The table lists the density of states near the Fermi level, change in volume per atom and distance to the site's neighbours of 10 point defects in crystals that contain gallium, calculated with PBEsol in VASP.

```
crystal     crystal structure                      defect  DOS within 0.4 eV of the Fermi level (states/eV per atom)  change in volume (%)  mean distance to neighbours (Å)
Ga6AsP2N3                P3m1                    5.56% Mg                                                       0.11                   0.0                            2.385
AlGaAsN                    Pm                       25% S                                                       0.14                  -0.5                            2.420
GaInSbAs                 P3m1  Pb-doped, cell of 36 atoms                                                       0.19                   2.0                            2.883
Mg4GaBi                  R-3m                      25% Pb                                                       0.19                  -0.6                            2.944
AlGa3As2N2               P3m1                      25% Te                                                       0.21                   3.4                            3.211
GaPd5As                P4/mmm  Cd-doped, cell of 28 atoms                                                       0.22                   1.1                            2.813
SrGa4                  I4/mmm                    2.78% Cd                                                       0.27                   0.8                            2.697
Al2GaAs3                 Immm                      25% Si                                                       0.40                  -0.8                            2.572
LiGa2Ir               Heusler  Si-doped, cell of 32 atoms                                                       0.40                  -0.4                            2.538
Ti5Ga3               P6_3/mcm                    8.33% Zn                                                       1.01                  -0.1                            2.759
```

The density of states near the Fermi level ranges from 0.11 states/eV per atom for Ga6AsP2N3 with 5.56% Mg to 1.01 states/eV per atom for Ti5Ga3 with 8.33% Zn. In this table, the density of states near the Fermi level and the change in volume per atom show no clear connection. The 6 crystals that contain arsenic have a mean density of states near the Fermi level of 0.21 states/eV per atom, the others one of 0.47 states/eV per atom.